Calculations with PBEsol in VASP 6.6.1 give the lattice parameter a, density and minimum optical phonon frequency for the 7 crystals of space group I4/mcm that contain selenium in the table below.

```
crystal,a (Å),density (g/cm³),min. optical phonon at Γ (cm⁻¹)
CsInSe2,8.545,5.20,47
SrSe2,6.351,5.08,-34
NaInSe2,7.637,4.98,57
AlInSe2,7.611,5.22,-108
KInSe2,8.025,4.66,63
GaTlSe2,7.952,7.10,19
InTlSe2,7.987,7.29,19
```

The minimum optical phonon frequency ranges from -108 cm⁻¹ for AlInSe2 up to 63 cm⁻¹ for KInSe2. There is a tendency for the lattice parameter a and the minimum optical phonon frequency to rise together: crystals with a larger lattice parameter a usually have a higher minimum optical phonon frequency.

One exception: InTlSe2 has a larger lattice parameter a than NaInSe2 (7.987 Å against 7.637 Å), while its minimum optical phonon frequency is lower (19 cm⁻¹ against 57 cm⁻¹). With lattice parameters a of 7.637 Å and 7.611 Å, NaInSe2 and AlInSe2 are almost alike in this respect, yet the minimum optical phonon frequency is 57 cm⁻¹ for the one and -108 cm⁻¹ for the other.

In the table of phonon frequencies, a negative value stands for an imaginary frequency. When one appears, the structure is not stable in this form.